Below are 9 films that contain caesium. Their density of states near the Fermi level and work function come from calculations with r2SCAN in VASP 6.6.1. The crystal structures were relaxed with PBEsol before these calculations.

| crystal | crystal structure | film | DOS within 0.2 eV of the Fermi level (states/eV per atom) | work function (eV) |
|---|---|---|---|---|
| Cs2WCl6(110) | – | 7 Å, Cl at the surface | 1.5 | 4.196 |
| CsTaTe3(10-10) | P6_3/mmc | 6.9 Å | 0.3 | 3.813 |
| Cs2Rb3O10(100) | – | 10 Å, Cs at the surface | 1.9 | 3.722 |
| CsFe2As2(101) | I4/mmm | 7.2 Å | 0.6 | 3.405 |
| CsCoCuS2(100) | I-4m2 | 7.7 Å | 0.3 | 3.740 |
| CsRb3(110) | Fm-3m | 12.0 Å | 0.9 | 2.192 |
| Cs5Rb2Y7(10-10) | – | 8 Å, Rb at the surface | 1.6 | 2.304 |
| CsY(10-10) | – | 8 Å, Cs at the surface | 1.6 | 2.270 |
| CsO2(001) | I4/mmm | 7.1 Å | 2.2 | 4.174 |

In the table, the work function ranges from 2.192 eV for CsRb3(110) to 4.196 eV for Cs2WCl6(110). So Cs2WCl6(110) has the largest work function and CsRb3(110) the smallest work function. There is no clear trend between work function and density of states near the Fermi level in this set of crystals.

3 crystals in the table contain rubidium. Their mean work function is 2.739 eV. The other crystals have a mean work function of 3.600 eV. For work function, Cs2Rb3O10(100) and CsCoCuS2(100) are almost equal (3.722 eV and 3.740 eV). For density of states near the Fermi level, they are clearly apart (1.9 states/eV per atom and 0.3 states/eV per atom).